## Arsenic-doped crystals: calculated distance to the site's neighbours, change in volume per atom and substitution energy

The table lists the distance to the site's neighbours, change in volume per atom and substitution energy of 13 arsenic-doped crystals. We calculate all values with PET-OMAD-S in UPET 0.3.1.

| crystal | crystal structure | defect | mean distance to neighbours (Å) | change in volume (%) | substitution energy (eV) |
|---|---|---|---|---|---|
| Si3SnC4 | P3m1 | As-doped, −1.5% biaxial strain in the (0001) plane, cell of 32 atoms | 2.191 | 2.036 | 2.63 |
| TaAgS3 | Cmcm | As-doped, cell of 30 atoms | 2.526 | 0.777 | 1.55 |
| NbReSi | P-62m | As-doped, cell of 27 atoms | 2.571 | 1.358 | 1.38 |
| KNbSe2 | P6_3/mmc | As-doped, −2% biaxial strain in the (0001) plane, cell of 32 atoms | 2.604 | 0.110 | 1.17 |
| WMoSi4 | P2_1/m | As-doped, cell of 24 atoms | 2.645 | 0.835 | 1.02 |
| NbSiC2 | P6_3mc | As-doped, cell of 32 atoms | 2.422 | 2.942 | 1.01 |
| Hg4Te3Se | P-43m | As-doped, cell of 32 atoms | 2.564 | -0.493 | 0.89 |
| Cu3N | ReO3 type | As-doped, cell of 32 atoms | 2.405 | 0.020 | 0.86 |
| NbP | I4_1md | As-doped, −2% biaxial strain in the (001) plane, cell of 36 atoms | 2.559 | 0.408 | 0.84 |
| PdSi | P2_13 | As-doped, cell of 32 atoms | 2.829 | 1.167 | 0.62 |
| Si9Ge5 | R3m | As-doped, cell of 42 atoms | 2.429 | 0.117 | 0.43 |
| SnSb | rock salt | As-doped, cell of 32 atoms | 2.962 | -0.580 | 0.30 |
| Si7Ge | Pm | As-doped, cell of 32 atoms | 2.420 | -0.064 | 0.24 |

- The table spans distance to the site's neighbours values between 2.191 Å, for As-doped Si3SnC4, and 2.962 Å, for As-doped SnSb.
- The distance to the site's neighbours and the change in volume per atom show no clear relation in this table.
- As-doped NbSiC2 and As-doped Si9Ge5 have nearly the same distance to the site's neighbours (2.422 Å and 2.429 Å) but clearly different change in volume per atom (2.942 % and 0.117 %).